The band gaps of crystals of three elements

For 12 crystals of three elements we have calculated the band gaps with LDA+U, using VASP 6.6.1, and the results are collected in the following table. A word on the structures: they were relaxed with r2SCAN before the calculations reported here. The mean atomic mass in the table is not a result of the calculations. It follows directly from the formula.

\begin{tabular}{lrrr}
\hline
crystal & structure & mean atomic mass (u) & band gap (eV) \\
\hline
Cu2SnO3 & Imm2 & 49 & 0.0 \\
HfTaO4 & P-42\_1m & 71 & 0.0 \\
Cu2SnS3 & Imm2 & 57 & 0.0 \\
CdRh2O4 & spinel & 55 & 0.7 \\
ZnRh2O4 & spinel & 48 & 0.8 \\
ZrWO5 & I4mm & 51 & 1.3 \\
HfWO5 & I4mm & 63 & 1.4 \\
WSnO5 & I4mm & 55 & 2.1 \\
SrZnO2 & Cmcm & 46 & 2.5 \\
TiNiO3 & R-3 & 31 & 2.5 \\
SrMgO2 & Cmcm & 36 & 3.5 \\
MgTiO3 & R-3 & 24 & 4.0 \\
\hline
\end{tabular}

On the whole, the mean atomic mass is lower where the band gap is larger. This is a tendency, not a strict law. Compare HfWO5 with Cu2SnO3. The band gap is 1.4 eV for HfWO5 and 0.0 eV for Cu2SnO3, so that of HfWO5 is larger. Even so, the mean atomic mass of HfWO5, 63 u, is higher than that of Cu2SnO3, 49 u. Another departure concerns WSnO5 and ZnRh2O4. Although WSnO5 has the larger band gap of the two, 2.1 eV as opposed to 0.8 eV, it shows the higher mean atomic mass: 55 u against 48 u for ZnRh2O4.